**Crystals that contain aluminium: calculated net spin moments per atom**

Below are 13 crystals that contain aluminium with their net spin moments per atom, as calculated using CP2K with LDA. Prior to the calculations, each structure was relaxed with PBE. The column for mean atomic mass follows from each formula and is not an output of the calculations.

| crystal | structure | net moment per atom (μB) | mean atomic mass (u) |
|---|---|---|---|
| AlInCu2O4 | P3m1 | 0.000 | 42 |
| Al2CuO4 | spinel | 0.143 | 26 |
| RbAlCuN2 | P-4m2 | 0.163 | 41 |
| MnAl2Co | P4/mmm | 0.390 | 42 |
| Al2FeF9 | P-3m1 | 0.417 | 23 |
| CrAlCuSb | P2_1 | 0.495 | 66 |
| MnAl2Ni | P4/mmm | 0.567 | 42 |
| Mn2ZnAl4Ni | Pmmm | 0.598 | 43 |
| MnAlInCo | Imma | 0.637 | 64 |
| Mn2Al2GaGe | P4mm | 0.666 | 51 |
| MnAlInNi | P4mm | 0.732 | 64 |
| Mn2AlSb | P2_1 | 1.118 | 65 |
| AlFe2Co3 | P4/mmm | 1.636 | 53 |

By and large, mean atomic mass increases along with net spin moment per atom across these crystals. One exception: Al2FeF9 has the larger net spin moment per atom (0.417 μB against 0.000 μB for AlInCu2O4), yet its mean atomic mass (23 u) is lower than that of AlInCu2O4 (42 u). For the 4 entries that contain copper, the mean net spin moment per atom comes to 0.200 μB. For the rest it is 0.751 μB.